# Calculated mean nearest-neighbour distance, band gap and density of crystals that contain boron

The table lists the mean nearest-neighbour distance, band gap and density of 10 crystals that contain boron, which we calculate with PBE+D3(BJ) in CP2K.

\begin{tabular}{lrrrr}
\hline
crystal & structure & mean nearest-neighbour distance (Å) & band gap (eV) & density (g/cm³) \\
\hline
AlB7As8 & Imm2 & 1.983 & 0.38 & 3.916 \\
LiBSe2 & P3m1 & 2.096 & 0.00 & 4.138 \\
GaB4P5 & Cm & 1.994 & 0.44 & 3.440 \\
Al3BSbAs3 & Ima2 & 2.299 & 0.00 & 4.176 \\
AlB3N4 & Imm2 & 1.499 & 2.37 & 2.349 \\
AlBN2 & P-4m2 & 1.711 & 2.63 & 3.416 \\
AlB7P8 & Imm2 & 1.880 & 0.23 & 2.235 \\
AlB7N8 & Imm2 & 1.476 & 2.75 & 2.352 \\
BPS4 & I222 & 1.954 & 1.81 & 2.236 \\
AlGaB2As2N2 & Pmm2 & 1.881 & 0.00 & 4.005 \\
\hline
\end{tabular}

In most cases a larger mean nearest-neighbour distance comes with a higher density. A comparison of AlB7P8 and AlB7N8 runs against this tendency. AlB7P8 has the larger mean nearest-neighbour distance of the two (1.880 Å against 1.476 Å), while its density (2.235 g/cm³) is lower than that of AlB7N8 (2.352 g/cm³). Grouping the 3 crystals that contain arsenic gives a mean density of 4.032 g/cm³. Outside this group the mean is 2.881 g/cm³.

Band gaps from PBE+D3(BJ) usually come out smaller than measured ones.